# Minimum direct gaps of crystals that contain germanium

Below are minimum direct gaps of 9 crystals that contain germanium. None of the values is measured. They were computed in VASP with HSE03. The structures were relaxed beforehand with PBE. The mean atomic mass column needs no calculation. The formula alone fixes it.

```
crystal             minimum direct gap (eV)  mean atomic mass (u)
Si3Ge3N8 (P-6)                         4.28                    30
Sc2GeTe2Se2 (Imm2)                     0.89                    82
Si2Ge (P3m1)                           0.89                    43
GeSnS2 (Cm)                            0.36                    64
TiGeO4 (Pnc2)                          3.95                    31
GeSnO3 (Amm2)                          3.26                    48
Ge3SnSe2S2 (Imm2)                      0.74                    70
ZrGeO3 (Amm2)                          3.98                    42
SiGeN2O (Cm)                           5.03                    29
```

SiGeN2O has the largest minimum direct gap in the table: 5.03 eV. GeSnS2 has the smallest: 0.36 eV. The trend is negative. A higher mean atomic mass usually comes with a smaller minimum direct gap. The trend fails for Sc2GeTe2Se2 and GeSnS2. By mean atomic mass, Sc2GeTe2Se2 is ahead: 82 u against 64 u. By minimum direct gap, the result is larger for Sc2GeTe2Se2: 0.89 eV against 0.36 eV. Split the table by whether the crystals contain oxygen. The 4 that do average 4.05 eV in minimum direct gap. The rest average 1.43 eV.